This table contains electron affinity, band gap and surface energy of 13 films with (10-10) faces that contain oxygen, computed at the PBEsol level with VASP 6.6.1.

```
crystal            crystal structure    film  electron affinity (eV)  band gap (eV)  surface energy (J/m²)
LiGaPb2O6(10-10)               P-31m  14.0 Å                    6.15          0.233                    1.2
AlInCu2O4(10-10)               P-3m1   8.0 Å                    4.46          0.481                    0.6
GaInCu2O4(10-10)               P-3m1   5.4 Å                    4.64          0.555                    0.6
CdO(10-10)                  wurtzite   6.3 Å                    5.33          0.622                    0.8
ScGaO3(10-10)               P6_3/mmc   8.6 Å                    3.85          1.428                    0.9
Mg2Zn3CdO6(10-10)               P31m   9.9 Å                    4.21          1.567                    1.2
Al2GaInO6(10-10)               P-3m1  11.0 Å                    4.32          1.636                    1.2
ScAuO2(10-10)               P6_3/mmc   8.4 Å                    3.18          1.909                    0.8
BaZnO2(10-10)                 P3_121   6.8 Å                    2.28          1.924                    0.9
ScAl2GaO6(10-10)               P-3m1  10.9 Å                    3.70          2.399                    1.3
YAuO2(10-10)                P6_3/mmc  15.3 Å                    2.90          2.584                    0.7
MgO(10-10)                  wurtzite   8.6 Å                    2.63          2.863                    1.4
HfSiO4(10-10)                 P6_3mc   5.1 Å                    3.04          4.643                    0.4
```

Of the listed crystals, LiGaPb2O6(10-10) has the largest electron affinity, at 6.15 eV, and BaZnO2(10-10) the smallest, at 2.28 eV. Where the band gap is larger, the electron affinity is usually smaller. An exception is seen for HfSiO4(10-10) and BaZnO2(10-10): HfSiO4(10-10) has the larger band gap of the two (4.643 eV against 1.924 eV), yet its electron affinity is larger (3.04 eV against 2.28 eV). A mean electron affinity of 4.53 eV is found for the 5 crystals that contain gallium. For the others, the mean is 3.50 eV.